Calculated density and volume per atom of crystals of three elements

Below are 8 crystals of three elements. Their density and volume per atom were calculated with RPBE+D3. The program was VASP. Unlike the other values, the mean atomic mass is fixed by the formula.

```json
[
  {"crystal": "CsSnI3", "structure": "cubic perovskite", "mean atomic mass (u)": 126.46, "density (g/cm³)": 4.24, "volume per atom (Å³)": 49.53},
  {"crystal": "BiClO", "structure": "P4/nmm", "mean atomic mass (u)": 86.81, "density (g/cm³)": 7.33, "volume per atom (Å³)": 19.68},
  {"crystal": "Sr3SnO", "structure": "Pm-3m", "mean atomic mass (u)": 79.51, "density (g/cm³)": 4.69, "volume per atom (Å³)": 28.15},
  {"crystal": "CeRh3B2", "structure": "P6/mmm", "mean atomic mass (u)": 78.41, "density (g/cm³)": 9.83, "volume per atom (Å³)": 13.25},
  {"crystal": "ZrBrN", "structure": "Pmmn", "mean atomic mass (u)": 61.71, "density (g/cm³)": 4.65, "volume per atom (Å³)": 22.05},
  {"crystal": "BaTiO3", "structure": "P4mm", "mean atomic mass (u)": 46.64, "density (g/cm³)": 5.67, "volume per atom (Å³)": 13.67},
  {"crystal": "BPO4", "structure": "I-4", "mean atomic mass (u)": 17.63, "density (g/cm³)": 2.74, "volume per atom (Å³)": 10.69},
  {"crystal": "LiAlH4", "structure": "P4/mmm", "mean atomic mass (u)": 6.33, "density (g/cm³)": 1.03, "volume per atom (Å³)": 10.22}
]
```

Crystals with a higher mean atomic mass mostly have a larger volume per atom as well. Compare BiClO with Sr3SnO. BiClO has a mean atomic mass of 86.81 u, Sr3SnO one of 79.51 u. Still, BiClO has a smaller volume per atom, with 19.68 Å³ against 28.15 Å³. No crystal in the table has a volume per atom above that of CsSnI3, which is 49.53 Å³. No crystal has one below that of LiAlH4, which is 10.22 Å³.